Let me start with what is in the table: 15 crystals of space group Cm that contain oxygen and their volume per atom, minimum direct gap and density, each value from a CP2K 2026.2 calculation with LDA.

| crystal | volume per atom (Å³) | minimum direct gap (eV) | density (g/cm³) |
|---|---|---|---|
| Mg5CdO6 | 12.421 | 1.8 | 3.7 |
| ZrTi3O8 | 12.209 | 3.0 | 4.1 |
| Al3GaO6 | 9.399 | 4.0 | 4.4 |
| Ga2SiGeO7 | 10.524 | 3.4 | 5.1 |
| MgZn3O4 | 11.581 | 1.2 | 5.1 |
| Al2GaInO6 | 10.578 | 2.6 | 5.3 |
| In2SiGeO7 | 12.143 | 2.5 | 5.5 |
| AlGa3O6 | 10.026 | 2.7 | 5.5 |
| ZnSnO2 | 15.490 | 1.4 | 5.8 |
| AlGa2InO6 | 10.750 | 2.3 | 5.8 |
| MgZn2SnO4 | 11.951 | 1.7 | 5.9 |
| Zn5CdO6 | 12.139 | 0.3 | 6.1 |
| Ga3InO6 | 11.245 | 1.9 | 6.2 |
| Zn2CdO3 | 12.783 | 0.2 | 6.3 |
| CdSnO3 | 12.217 | 0.3 | 7.6 |

Of all the crystals here, ZnSnO2 gives the largest volume per atom, 15.490 Å³, and Al3GaO6 the smallest volume per atom, 9.399 Å³. Most of the time, the crystal with the larger volume per atom is the one with the smaller minimum direct gap. One exception is ZrTi3O8 against Ga3InO6: ZrTi3O8 has the larger volume per atom (12.209 Å³ against 11.245 Å³), yet its minimum direct gap is larger, 3.0 eV against 1.9 eV.